# Lattice parameter c and volume per atom of crystals of the NiAs type that contain nitrogen

I calculated the lattice parameter c and volume per atom of 7 crystals of the NiAs type that contain nitrogen with CHGNet 0.3.0, using the chgnet package, and the table lists the results. The mean atomic mass in the table is not a result of the calculations. It follows directly from the formula.

| crystal | c (Å) | volume per atom (Å³) | mean atomic mass (u) |
|---|---|---|---|
| TaN | 5.54 | 10.73 | 97 |
| TcN | 5.69 | 9.81 | 56 |
| MoN | 5.71 | 10.20 | 55 |
| NbN | 5.48 | 10.86 | 53 |
| ZrN | 5.51 | 12.23 | 53 |
| GaN | 5.13 | 9.92 | 42 |
| VN | 5.13 | 8.67 | 32 |

On the whole, the mean atomic mass is higher where the lattice parameter c is larger. MoN has a larger lattice parameter c than TaN (5.71 Å against 5.54 Å), yet its mean atomic mass is lower: 55 u against 97 u. In the series VN 5.13 Å, NbN 5.48 Å, TaN 5.54 Å a single element is replaced by the next one down its group each time, and each replacement raises the lattice parameter c.